Here are 17 crystals of four elements, each with its bulk modulus, Young's modulus and mean nearest-neighbour distance as calculated by PET-MAD-S 1.6. The calculations were run in UPET 0.3.1.

| crystal | bulk modulus (GPa) | Young's modulus (GPa) | mean nearest-neighbour distance (Å) |
|---|---|---|---|
| ZrTiTaN3 (P-3m1) | 237.9 | 307 | 2.19 |
| NbWSiC (Pmm2) | 232.4 | 261 | 2.31 |
| Zr6HfCN6 (Cm) | 207.9 | 346 | 2.28 |
| ScAl2GaN4 (P-42m) | 181.4 | 230 | 1.94 |
| Y2Sc5InN8 (P4/mmm) | 177.0 | 323 | 2.28 |
| Ba2TiMoO6 (P4/mmm) | 169.3 | 259 | 2.16 |
| ScAlIn2N4 (P3m1) | 150.8 | 159 | 2.04 |
| TaNbBiAs (Cm) | 134.2 | 198 | 2.67 |
| AlGaAsN (Pmm2) | 107.5 | 150 | 2.10 |
| Zr3GeSnC3 (R3m) | 94.9 | 108 | 2.23 |
| Cs2MgZnF6 (Fm-3m) | 74.1 | 92 | 2.27 |
| ZnSiAsP (R3m) | 71.9 | 99 | 2.32 |
| Cd12TeSeS10 (P1) | 57.1 | 42 | 2.56 |
| Pb12TeSeS10 (C2/m) | 53.4 | 67 | 2.99 |
| SrCaPBr (P4/mmm) | 42.0 | 80 | 2.94 |
| Cd4Hg3Te6Se (Cm) | 39.4 | 34 | 2.79 |
| K4GeCS6 (P-62m) | 22.1 | 20 | 2.34 |

As a rule of thumb, the bulk modulus follows the Young's modulus here. A crystal whose Young's modulus is higher mostly has a bulk modulus that is higher. The tendency does not hold everywhere. Compared with ZrTiTaN3, Zr6HfCN6 has a higher Young's modulus (346 GPa against 307 GPa) but a lower bulk modulus (207.9 GPa against 237.9 GPa). The tendency does not hold for Y2Sc5InN8 and NbWSiC either. Here Y2Sc5InN8 is the crystal with the higher Young's modulus, 323 GPa as opposed to 261 GPa, while its bulk modulus (177.0 GPa) is lower than that of NbWSiC (232.4 GPa).